We compute the surface energy, work function and mean nearest-neighbour distance of 10 films that contain silicon with PBE, using VASP, and collect the results in the table below.

| crystal | crystal structure | film | surface energy (J/m²) | work function (eV) | mean nearest-neighbour distance (Å) |
|---|---|---|---|---|---|
| ZrTiSi2Ge2(100) | C2 | 4.4 Å | 1.26 | 4.462 | 2.5070 |
| TiPtSiGe(100) | Pmn2_1 | 5.5 Å | 1.50 | 4.357 | 2.4918 |
| Mg4SiGe(11-20) | R-3m | 6.8 Å | 0.83 | 4.101 | 2.7272 |
| HfSi2(001) | Cmcm | 5.5 Å | 1.63 | 4.333 | 2.5381 |
| PdPtSi2(010) | P2_1/m | 7.1 Å | 1.38 | 4.776 | 2.3988 |
| HfTiSi2Ge2(100) | C2 | 6.6 Å | 1.54 | 4.128 | 2.6232 |
| SiPb(10-10) | wurtzite | 11.5 Å | 0.50 | 4.458 | 2.6949 |
| HfTiSi3Ge(100) | C2 | 6.5 Å | 1.67 | 4.123 | 2.5969 |
| CoSi2(111) | fluorite | 15.5 Å | 1.47 | 5.083 | 2.3080 |
| TiTa2Si4Ge2(001) | C222 | 20.1 Å | 2.42 | 4.178 | 2.5953 |

A larger mean nearest-neighbour distance mostly goes with a smaller work function in this set. SiPb(10-10) and TiTa2Si4Ge2(001) illustrate a departure: the mean nearest-neighbour distance is 2.6949 Å for SiPb(10-10) and 2.5953 Å for TiTa2Si4Ge2(001), but the work function of SiPb(10-10) (4.458 eV) is larger than that of TiTa2Si4Ge2(001) (4.178 eV). The largest work function belongs to CoSi2(111) (5.083 eV) and the smallest work function to Mg4SiGe(11-20) (4.101 eV). We split the table into the 6 crystals that contain germanium and the others. Their mean work function is 4.225 eV and 4.662 eV, respectively.